### Table of outward shift of the neighbours, maximum shift of a host atom and defect formation energy for point defects in crystals that contain zinc

For each of 12 point defects in crystals that contain zinc, the table gives outward shift of the neighbours, maximum shift of a host atom and defect formation energy. Values are results of r2SCAN calculations carried out with the unnamed code.

| crystal | crystal structure | defect | mean outward shift of neighbours (Å) | max. shift of a host atom (Å) | defect formation energy (eV) |
|---|---|---|---|---|---|
| MgZnCdO3 | P3m1 | Mg vacancy (site 1 of 2), cell of 35 atoms | 0.41 | 0.45 | 8.6 |
| ZnF2 | Pbcn | Zn vacancy, cell of 23 atoms | 0.18 | 0.21 | 0.8 |
| ZnCd2Hg3Te3S3 | Cm | Te-on-Hg antisite (site 1 of 2), cell of 36 atoms | 0.11 | 0.29 | 1.8 |
| La2MgZn3Al4 | P-4m2 | Mg-on-La antisite, cell of 30 atoms | -0.01 | 0.07 | 3.0 |
| Mg3Zn5O8 | Cm | Mg-on-Zn antisite (site 1 of 4), cell of 32 atoms | -0.01 | 0.03 | -2.5 |
| MgZn5Te3S3 | Pm | Te vacancy (site 2 of 3), cell of 23 atoms | -0.08 | 0.82 | 3.1 |
| Mg2ZnAg | Heusler | Zn-on-Mg antisite, cell of 32 atoms | -0.08 | 0.09 | 0.4 |
| ZnGa2S4 | I-4 | S vacancy, cell of 34 atoms | -0.11 | 0.53 | 3.0 |
| Ca3ZnCu2O6 | P2/m | O vacancy (site 4 of 4), cell of 23 atoms | -0.12 | 0.17 | 2.7 |
| TiZn3AgP4 | P-43m | P-on-Ti antisite, cell of 36 atoms | -0.13 | 0.14 | 1.2 |
| Zn5Te3S2 | R3m | Zn-on-Te antisite (site 3 of 3), cell of 30 atoms | -0.19 | 0.79 | 3.4 |
| Zn4SeS3 | P3m1 | S vacancy (site 2 of 3), cell of 31 atoms | -0.19 | 0.60 | 4.2 |

In general, the maximum shift of a host atom is larger where the defect formation energy is higher. The relation is a tendency, not a rule. A counterexample is the Mg-on-La antisite in La2MgZn3Al4 against the Zn vacancy in ZnF2: its defect formation energy is higher (3.0 eV against 0.8 eV), but its maximum shift of a host atom of 0.07 Å is smaller than the 0.21 Å of the Zn vacancy in ZnF2. Averaged over the 5 crystals that contain sulfur, the maximum shift of a host atom is 0.61 Å, against 0.17 Å for the remaining crystals. Energies are for neutral defects, with the pure elements as the source and sink of exchanged atoms.